Calculated density of states near the Fermi level and work function of films with (100) faces

This exercise uses calculated data for 13 films with (100) faces. The table gives density of states near the Fermi level and work function, obtained with r2SCAN in VASP. The geometries used here come from an earlier relaxation with PBEsol.

\begin{tabular}{lrrrr}
\hline
crystal & crystal structure & film & DOS within 0.2 eV of the Fermi level (states/eV per atom) & work function (eV) \\
\hline
CaPd2SbAs(100) & – & 9 Å, Sb at the surface & 0.5 & 4.28 \\
KNi2Se2(100) & I4/mmm & 3.9 Å & 0.7 & 4.47 \\
TiNbCu2(100) & P2/m & 4.8 Å & 1.2 & 4.04 \\
NiAs2(100) & Pnnm & 7.0 Å & 0.5 & 4.91 \\
LaNi2Ge2(100) & I4/mmm & 6.2 Å & 0.6 & 3.84 \\
BaIn4(100) & I4/mmm & 9.9 Å & 0.5 & 3.80 \\
Nb3V(100) & Pmma & 8.0 Å & 1.0 & 3.55 \\
NiPdGe(100) & Pmn2\_1 & 5.8 Å & 0.6 & 4.70 \\
Ti2Mo2CN3(100) & Imm2 & 4.3 Å & 0.6 & 3.80 \\
TiO(100) & C2/m & 7.9 Å & 0.6 & 3.27 \\
LaCo2B2(100) & I4/mmm & 3.6 Å & 0.4 & 3.43 \\
FeCo8(100) & I4/mmm & 3.7 Å & 1.0 & 4.26 \\
YRu2Si2(100) & I4/mmm & 8.3 Å & 0.7 & 4.47 \\
\hline
\end{tabular}

Look at the column for the work function. Its largest entry, 4.91 eV, is that of NiAs2(100). Its smallest entry, 3.27 eV, is that of TiO(100). We look for a trend between the density of states near the Fermi level and the work function. This table shows none. Of the crystals in the table, 4 contain nickel. Their average work function is 4.48 eV. For the remaining crystals the average is 3.88 eV.